For this report I calculated the minimum direct gaps of 12 crystals that contain gallium with PBE, using GPAW, and the results are collected in the table. All structures were taken from an earlier relaxation with PBEsol. I did not calculate the mean atomic mass, since it can be worked out from the chemical formula alone.

```
crystal,structure,mean atomic mass (u),minimum direct gap (eV)
GaPO4,C222_1,27.4,4.642
Ga7AsP6,Cm,53.5,1.696
AlGa2In3P6,C222,58.1,1.262
YAlGa2N4,Pm,38.9,1.890
Ga2O3,Ia-3,37.5,2.698
GaInB2N4,I-4,32.8,2.941
GaAlN2,Pmc2_1,31.2,3.051
Al3Ga3InAs7,Cm,66.4,0.882
ScGaCu2O4,P-3m1,38.2,1.585
Sc2Ga3In3O12,R3,41.8,2.608
Y2GaInO6,P-6m2,45.8,2.711
AlGa5As3P3,Cm,57.8,1.147
```

I found the largest minimum direct gap for GaPO4, at 4.642 eV, while the smallest belongs to Al3Ga3InAs7, at 0.882 eV. There is a rough trend in the table. The crystals with a larger minimum direct gap usually have a lower mean atomic mass. An example that breaks the pattern is Y2GaInO6 compared with ScGaCu2O4. Its minimum direct gap (2.711 eV) is larger than that of ScGaCu2O4 (1.585 eV), and still its mean atomic mass (45.8 u) is higher than the 38.2 u of ScGaCu2O4. If I only take the 3 crystals that contain arsenic, the mean minimum direct gap is 1.242 eV. The other crystals give a mean of 2.599 eV.